In this section I turn to 9 crystals that contain arsenic. Their Poisson's ratio, estimated Vickers hardness and maximum zone-centre phonon frequency without LO shift, as listed below, come from calculations with PET-OMAD-S that I carried out in UPET.

<table>
<tr><th>crystal</th><th>structure</th><th>Poisson's ratio</th><th>estimated Vickers hardness (GPa)</th><th>max. phonon at Γ, no LO shift (cm⁻¹)</th></tr>
<tr><td>B5SbAsP3</td><td>R3m</td><td>0.203</td><td>16</td><td>774.1</td></tr>
<tr><td>B4Sb2AsP</td><td>Cm</td><td>0.203</td><td>14</td><td>732.1</td></tr>
<tr><td>BAs</td><td>zinc blende</td><td>0.182</td><td>16</td><td>688.8</td></tr>
<tr><td>Al3InBAs5</td><td>R3m</td><td>0.288</td><td>5</td><td>615.2</td></tr>
<tr><td>GaInBAs3</td><td>P3m1</td><td>0.298</td><td>5</td><td>607.4</td></tr>
<tr><td>Al3Ga2As5</td><td>R3m</td><td>0.265</td><td>6</td><td>372.0</td></tr>
<tr><td>In4SbAsP2</td><td>Cm</td><td>0.301</td><td>4</td><td>310.6</td></tr>
<tr><td>In3SbAsP</td><td>Cm</td><td>0.300</td><td>4</td><td>302.6</td></tr>
<tr><td>In3SbAsP</td><td>Imm2</td><td>0.310</td><td>3</td><td>286.4</td></tr>
</table>

The highest Poisson's ratio in the table belongs to In3SbAsP (Imm2) and the lowest to BAs. Looking down the table, I see that the crystals with a higher estimated Vickers hardness mostly show a lower Poisson's ratio. Averaged over the 5 crystals that contain indium, the Poisson's ratio is 0.299. For the remaining crystals the mean is 0.213.